**The mean nearest-neighbour distance and formation energy of crystals of two elements**

Listed below are the mean nearest-neighbour distance and formation energy of 13 crystals of two elements, as calculated in SevenNet with SevenNet-0.

| crystal | mean nearest-neighbour distance (Å) | formation energy (eV/atom) |
|---|---|---|
| V2Co (antifluorite) | 2.4002 | 0.16 |
| PtRu5 (Pmmn) | 2.6173 | 0.02 |
| IrRu6 (P-3m1) | 2.6862 | 0.02 |
| Si5Ge (P3m1) | 2.3714 | 0.00 |
| Ta3Nb (P4/mmm) | 2.8758 | -0.01 |
| SiGe3 (Cmcm) | 2.4263 | -0.02 |
| CoSi (rock salt) | 2.2985 | -0.10 |
| NbMo3 (P4/mmm) | 2.7744 | -0.14 |
| GeS (rock salt) | 2.7241 | -0.15 |
| MgAu2 (cubic Laves) | 2.9141 | -0.34 |
| V3Si (Pm-3n) | 2.4235 | -0.47 |
| GeO2 (C2/c) | 1.7483 | -1.64 |
| Ta6O13 (C2/m) | 1.9410 | -2.70 |

Of the crystals in the table, MgAu2 has the largest mean nearest-neighbour distance (2.9141 Å) and GeO2 the smallest (1.7483 Å). The formation energy does not appear to follow the mean nearest-neighbour distance in any consistent way across this set of crystals.